## Calculated volume per atom, formation energy and density of crystals of space group Pm that contain arsenic

The table below lists the volume per atom, formation energy and density of 10 crystals of space group Pm that contain arsenic, which we calculate with PBE in GPAW. The formula gives the mean atomic mass, so no calculation enters it.

| crystal | volume per atom (Å³) | mean atomic mass (u) | formation energy (eV/atom) | density (g/cm³) |
|---|---|---|---|---|
| In2BSb2As | 27.354 | 93 | 0.18 | 5.655 |
| In8Sb3As5 | 31.863 | 104 | -0.19 | 5.402 |
| Ga3In3SbAs5 | 27.646 | 87 | -0.24 | 5.255 |
| AlGaIn6Sb4As4 | 31.154 | 98 | -0.19 | 5.238 |
| In3SbAsP | 30.453 | 95 | -0.18 | 5.199 |
| In2AsP | 27.818 | 84 | -0.25 | 5.007 |
| AlGa6InAs8 | 24.567 | 72 | -0.34 | 4.899 |
| AlGaSbAs | 26.794 | 73 | -0.26 | 4.545 |
| Cu6AsPS8 | 18.310 | 46 | -0.24 | 4.215 |
| Al4As3P | 23.709 | 45 | -0.25 | 3.184 |

At the top of the range for formation energy stands In2BSb2As with 0.18 eV/atom. At the bottom stands AlGa6InAs8 with -0.34 eV/atom. Most crystals that have a higher formation energy also show a higher mean atomic mass.

Compare In2BSb2As with In8Sb3As5: In2BSb2As has the higher formation energy, 0.18 eV/atom against -0.19 eV/atom, while its mean atomic mass of 93 u is lower than the 104 u of In8Sb3As5. On average, the formation energy comes to -0.15 eV/atom for the 6 crystals that contain antimony and to -0.27 eV/atom for the rest.